For 13 crystals of the Cu3Au type, the table gives Young's modulus, Grüneisen parameter and lattice parameter a. The values come from PET-OMAD-S calculations run in UPET.

| crystal | Young's modulus (GPa) | Grüneisen parameter at 300 K | a (Å) |
|---|---|---|---|
| LaPb3 | 24.53 | 2.44 | 4.9051 |
| Li3Ag | 28.31 | 1.28 | 4.0293 |
| LiGa3 | 45.67 | 2.98 | 3.9885 |
| Al3In | 46.23 | 0.22 | 4.2076 |
| AgAu3 | 79.97 | 2.89 | 4.0693 |
| Au3Rh | 87.05 | 2.92 | 3.9986 |
| TiZn3 | 125.02 | 1.86 | 3.8538 |
| CuMo3 | 163.84 | 2.18 | 3.8507 |
| NiMo3 | 169.74 | 3.38 | 3.8276 |
| CuPt3 | 201.18 | 2.31 | 3.8398 |
| AgIr3 | 299.45 | 2.82 | 3.8808 |
| PdRu3 | 423.36 | 2.75 | 3.7889 |
| VIr3 | 524.17 | 2.43 | 3.7936 |

In this table, Grüneisen parameter and lattice parameter a show no clear relation.